For 11 films that contain carbon, the minimum direct gap and surface energy were calculated with PBEsol, using GPAW 26.7.0, and are collected in the following table.

| crystal | crystal structure | film | minimum direct gap (eV) | surface energy (J/m²) |
|---|---|---|---|---|
| CO2(0001) | P3_221 | 6.1 Å | 5.27 | -0.782 |
| KCSN(010) | Pbcm | 16.4 Å | 4.12 | 0.182 |
| BaP2C(10-10) | R-3m | 4.5 Å | 1.27 | 0.198 |
| NaC(110) | I4_1/acd | 4.8 Å | 3.84 | 0.409 |
| SiGe2C(11-20) | P3m1 | 7.0 Å | 0.44 | 0.534 |
| Ge3C(11-20) | R3m | 3.6 Å | 0.74 | 0.575 |
| Ge7C(11-20) | P3m1 | 7.6 Å | 0.36 | 0.588 |
| Si2CN4(010) | P2_1/m | 5.5 Å | 2.42 | 1.014 |
| B2CS(11-20) | R3m | 8.7 Å | 0.93 | 1.248 |
| SiSnC2(11-20) | R3m | 5.0 Å | 0.18 | 1.947 |
| VAlC2(11-20) | P6_3mc | 6.6 Å | 0.60 | 2.156 |

The surface energy and the minimum direct gap broadly run in opposite directions: the crystals with a higher surface energy mostly have a smaller minimum direct gap. An exception is seen with Si2CN4(010) and SiGe2C(11-20): Si2CN4(010) has the higher surface energy (1.014 J/m² against 0.534 J/m²), yet its minimum direct gap (2.42 eV) is larger than that of SiGe2C(11-20) (0.44 eV). The surface energy is highest for VAlC2(11-20) (2.156 J/m²) and lowest for CO2(0001) (-0.782 J/m²).